## Comparing density of states near the Fermi level, net spin moment per atom and degree of spin polarisation near the Fermi level across crystals that contain tellurium

We calculated the density of states near the Fermi level, net spin moment per atom and degree of spin polarisation near the Fermi level of 11 crystals that contain tellurium with optB88-vdW. The calculations were run in SIESTA. The results are in the table. The crystal structures were relaxed with PBE+D3(BJ) before these calculations. We did not calculate the mean atomic mass. It comes directly from the formula of each crystal.

| crystal | structure | DOS within 0.2 eV of the Fermi level (states/eV per atom) | net moment per atom (μB) | degree of spin polarisation (%) | mean atomic mass (u) |
|---|---|---|---|---|---|
| ZrHfVTe6 | P3m1 | 0.490 | 0.138 | 44 | 120.70 |
| HfVPtTe6 | P3m1 | 0.499 | 0.166 | 52 | 132.23 |
| HfTiVTe6 | P3m1 | 0.513 | 0.135 | 40 | 115.88 |
| VInTe2Se2 | P-6m2 | 0.590 | 0.199 | 4 | 96.48 |
| HfVSnTe6 | P3m1 | 0.594 | 0.155 | 44 | 123.75 |
| HfTaVTe6 | P3m1 | 0.613 | 0.144 | 36 | 130.66 |
| VPtTe4 | P2/m | 0.613 | 0.269 | 48 | 126.07 |
| V2TeS3 | P3m1 | 0.676 | 0.208 | 34 | 54.28 |
| FeTe | P4/nmm | 0.685 | 1.032 | 16 | 91.72 |
| Fe4Te3Se | P4mm | 0.711 | 0.997 | 16 | 85.64 |
| Mn4Te3Se | P4mm | 0.732 | 0.750 | 51 | 85.19 |

Mn4Te3Se has the highest density of states near the Fermi level in the table, at 0.732 states/eV per atom. ZrHfVTe6 has the lowest density of states near the Fermi level, at 0.490 states/eV per atom. In most cases, a larger net spin moment per atom goes with a higher density of states near the Fermi level. There may be exceptions.

VInTe2Se2 and HfTaVTe6 go against this trend. The net spin moment per atom of VInTe2Se2 is larger (0.199 μB against 0.144 μB). But its density of states near the Fermi level is lower (0.590 states/eV per atom against 0.613 states/eV per atom). FeTe and Mn4Te3Se are also an exception. FeTe has the larger net spin moment per atom (1.032 μB against 0.750 μB), but its density of states near the Fermi level is lower (0.685 states/eV per atom against 0.732 states/eV per atom).

Not all of these crystals may be possible to make. Calculations like these cannot tell. Some exist only on paper.